The table below gives the outward shift of the neighbours, maximum shift of a host atom and gap between filled and empty levels for 12 sulfur vacancies, all of them calculated with r2SCAN in VASP 6.6.1.

```
crystal	crystal structure	defect	mean outward shift of neighbours (Å)	max. shift of a host atom (Å)	gap between filled and empty levels (eV)
Mg2ZnCdS4	R3m	S vacancy (next to 3 Mg and 1 Zn), cell of 31 atoms	-0.228	0.59	1.9
Mg3Zn5S8	Pm	S vacancy (site 6 of 8), cell of 31 atoms	-0.164	0.63	2.0
Sn2SeS3	Imm2	S vacancy (site 1 of 3), cell of 23 atoms	0.024	0.56	0.0
PbSnS2	Pmmm	S vacancy (next to 6 Pb), cell of 23 atoms	-0.087	0.09	0.0
Zn2SeS	P-4m2	S vacancy, cell of 31 atoms	-0.223	0.60	2.3
MgZnCd4S6	P3m1	S vacancy (site 2 of 6), cell of 35 atoms	-0.452	0.64	2.1
Cd3Hg3Se4S2	P3m1	S vacancy (next to 4 Cd), cell of 35 atoms	-0.338	0.84	0.4
Pb4TeSe2S	C2/m	S vacancy, cell of 31 atoms	-0.007	0.07	0.4
Pb5Se2S3	R-3m	S vacancy (site 1 of 2), cell of 29 atoms	-0.068	0.08	0.4
LiHS	Pmc2_1	S vacancy (site 2 of 2), cell of 23 atoms	-1.472	1.47	4.2
Cd8SeS7	Cmmm	S vacancy (site 3 of 3), cell of 31 atoms	-0.082	0.65	0.2
Zn3Be2SeS4	R3m	S vacancy (site 4 of 4), cell of 39 atoms	-0.224	0.41	1.2
```

I find the largest maximum shift of a host atom for the S vacancy in LiHS (1.47 Å) and the smallest maximum shift of a host atom for the S vacancy in Pb4TeSe2S (0.07 Å). As a rule, though not without exception, a crystal with a larger outward shift of the neighbours has a smaller maximum shift of a host atom here.

This does not hold for the S vacancy in Cd8SeS7 and the S vacancy in Mg2ZnCdS4. Although the S vacancy in Cd8SeS7 has the larger outward shift of the neighbours (-0.082 Å against -0.228 Å), its maximum shift of a host atom (0.65 Å) is larger than that of the S vacancy in Mg2ZnCdS4 (0.59 Å). A further exception is found for the S vacancy in Mg3Zn5S8 and the S vacancy in Zn3Be2SeS4: the S vacancy in Mg3Zn5S8 has the larger outward shift of the neighbours (-0.164 Å against -0.224 Å), yet its maximum shift of a host atom of 0.63 Å is larger than the 0.41 Å of the S vacancy in Zn3Be2SeS4. Splitting the table, the 3 crystals that contain lead average 0.08 Å in maximum shift of a host atom, while the others average 0.71 Å.